Calculations with PET-OMat-S in UPET provided the formation energy, lattice parameter a and maximum zone-centre phonon frequency without LO shift of 9 crystals of space group P4mm that contain phosphorus, which are listed in the table below.

\begin{tabular}{lrrr}
\hline
crystal & formation energy (eV/atom) & a (Å) & max. phonon at Γ, no LO shift (cm⁻¹) \\
\hline
Ba2Pd4Ge3P & -0.66 & 4.463 & 251.9 \\
Ba2Pd4Bi3P & -0.56 & 4.427 & 256.7 \\
Ba2Pd4Sb3P & -0.71 & 4.399 & 260.2 \\
Ba2Pd4As3P & -0.76 & 4.280 & 269.0 \\
BaPd2AsP & -0.77 & 4.263 & 265.1 \\
Zn2SnAsP & 0.01 & 4.099 & 216.9 \\
Zn2CdSbP & 0.07 & 4.073 & 209.1 \\
Zn2GeSbP & 0.18 & 3.975 & 206.6 \\
Cu2SiAsP & 0.20 & 3.589 & 230.0 \\
\hline
\end{tabular}

In general, a higher formation energy goes with a lower maximum zone-centre phonon frequency without LO shift, although the trend is not strict. Cu2SiAsP and Zn2CdSbP run against this tendency. Cu2SiAsP has the higher formation energy of the two (0.20 eV/atom and 0.07 eV/atom), while its maximum zone-centre phonon frequency without LO shift is higher (230.0 cm⁻¹ and 209.1 cm⁻¹). In the series Ba2Pd4As3P −0.76 eV/atom, Ba2Pd4Sb3P −0.71 eV/atom, Ba2Pd4Bi3P −0.56 eV/atom, one element is replaced by the next heavier member of its group, and the formation energy rises at each step.